# How crystals of three elements compare: bulk modulus, density, longitudinal speed of sound and transverse speed of sound

Here are 11 crystals of three elements with their bulk modulus, density, longitudinal speed of sound and transverse speed of sound. None of these numbers were measured. They come from PET-OMat-S calculations run in UPET.

\begin{tabular}{lrrrrr}
\hline
crystal & structure & bulk modulus (GPa) & density (g/cm³) & longitudinal speed of sound (km/s) & transverse speed of sound (km/s) \\
\hline
KMgAs & P4/nmm & 26.0 & 2.782 & 4.2 & 2.523 \\
SrCaS2 & P4/mmm & 50.1 & 3.097 & 5.6 & 3.368 \\
LaY3Al8 & I-42d & 72.1 & 4.106 & 6.0 & 3.666 \\
TaNbGa6 & P4/mmm & 125.5 & 8.944 & 5.1 & 2.947 \\
Ti3SeS2 & P-6m2 & 126.3 & 5.055 & 7.0 & 4.282 \\
ThAl4C4 & I4/m & 155.3 & 5.649 & 7.1 & 4.087 \\
Sc5In3N8 & Pmm2 & 179.7 & 5.848 & 7.5 & 4.368 \\
Co9RhIr2 & P-62m & 198.5 & 11.744 & 5.4 & 3.030 \\
MoSi3C4 & P3m1 & 204.9 & 4.286 & 9.1 & 5.142 \\
CoNi2Pt2 & R3m & 211.9 & 14.421 & 4.8 & 2.564 \\
HfNb2C3 & Immm & 268.1 & 9.424 & 7.2 & 4.230 \\
\hline
\end{tabular}

The longitudinal speed of sound and the transverse speed of sound tend to rise together. Where the longitudinal speed of sound is higher, the transverse speed of sound is usually higher too. Not every crystal fits. ThAl4C4 has a higher longitudinal speed of sound than Ti3SeS2, 7.1 km/s against 7.0 km/s. Yet its transverse speed of sound is lower, 4.087 km/s against 4.282 km/s. The longitudinal speed of sound ranges from 4.2 km/s for KMgAs up to 9.1 km/s for MoSi3C4.